Calculated density of states near the Fermi level and volume per atom of crystals of space group P-6m2 that contain silicon

Here are the calculated density of states near the Fermi level and volume per atom of 10 crystals of space group P-6m2 that contain silicon. Method: r2SCAN, run in the unnamed plane-wave code.

| crystal | DOS within 0.2 eV of the Fermi level (states/eV per atom) | volume per atom (Å³) |
|---|---|---|
| HfWSi2 | 0.4 | 16.264 |
| PdPtRu2Si2 | 0.6 | 13.598 |
| PdIrRu2Si2 | 0.8 | 13.456 |
| Co4SiGe | 0.8 | 10.752 |
| CoPdRu2Si2 | 0.8 | 12.770 |
| ZrWSi2 | 0.7 | 17.330 |
| BaAlSi | 0.5 | 27.900 |
| TiWSi2 | 0.4 | 14.803 |
| AlMo4SiN2 | 0.8 | 12.479 |
| Pd2Pt2SiGe | 0.5 | 14.647 |

Crystals with a larger volume per atom mostly have a lower density of states near the Fermi level. ZrWSi2 and Pd2Pt2SiGe break the trend. With 17.330 Å³, the volume per atom of ZrWSi2 is larger than the 14.647 Å³ of Pd2Pt2SiGe. The density of states near the Fermi level of ZrWSi2 is higher, though: 0.7 states/eV per atom against 0.5 states/eV per atom.

BaAlSi and HfWSi2 are also an exception. BaAlSi has the larger volume per atom (27.900 Å³ against 16.264 Å³), but its density of states near the Fermi level is higher: 0.5 states/eV per atom against 0.4 states/eV per atom. Compare PdPtRu2Si2 and PdIrRu2Si2. Their volume per atom is almost the same, 13.598 Å³ and 13.456 Å³, but the density of states near the Fermi level differs: 0.6 states/eV per atom against 0.8 states/eV per atom. The largest volume per atom is found for BaAlSi (27.900 Å³), the smallest volume per atom for Co4SiGe (10.752 Å³).